# Summary of computed maximum zone-centre phonon frequency without LO shift and volume per atom for crystals of three elements

For 17 crystals of three elements, the maximum zone-centre phonon frequency without LO shift and volume per atom were calculated with MACE-MPA-0+D3(BJ) using MACE 0.3.16. The results are given in the table below.

```
crystal   structure  max. phonon at Γ, no LO shift (cm⁻¹)  volume per atom (Å³)
Si3SnO8        Immm                                   933                  9.05
ScAlO3       I4/mcm                                   907                  9.36
Li7Cu2N3       R-3m                                   875                 10.50
AlInO3     P6_3/mmc                                   745                 11.03
YAlO3           R-3                                   676                 11.34
NbCuO3          R-3                                   675                 11.61
NbBiO4        P-4m2                                   625                 12.24
Sc2Ge2O7       C2/m                                   943                 12.64
YGaO3          C2/m                                   685                 13.66
AlBiO3          R-3                                   662                 13.94
ZnSnO2       P4/nmm                                   531                 14.86
Mo4SeS7          Cm                                   484                 18.04
Ge2SeS3        P3m1                                   336                 20.43
Zn4TeSe3         Cm                                   219                 24.12
W3MoTe8        Pmm2                                   250                 24.71
GePbP2          R3m                                   386                 26.10
Al2InSb3       P3m1                                   303                 30.67
```

The volume per atom was largest for Al2InSb3 (30.67 Å³) and smallest for Si3SnO8 (9.05 Å³). When the crystals were compared pairwise, the one with the higher maximum zone-centre phonon frequency without LO shift usually had the smaller volume per atom. For Sc2Ge2O7 and AlInO3, the relation was reversed: Sc2Ge2O7 had the higher maximum zone-centre phonon frequency without LO shift (943 cm⁻¹, compared with 745 cm⁻¹), yet its volume per atom (12.64 Å³) was larger than that of AlInO3 (11.03 Å³). Averaged over the 10 crystals that contain oxygen, the volume per atom was 11.97 Å³, whereas the average over the rest was 22.08 Å³.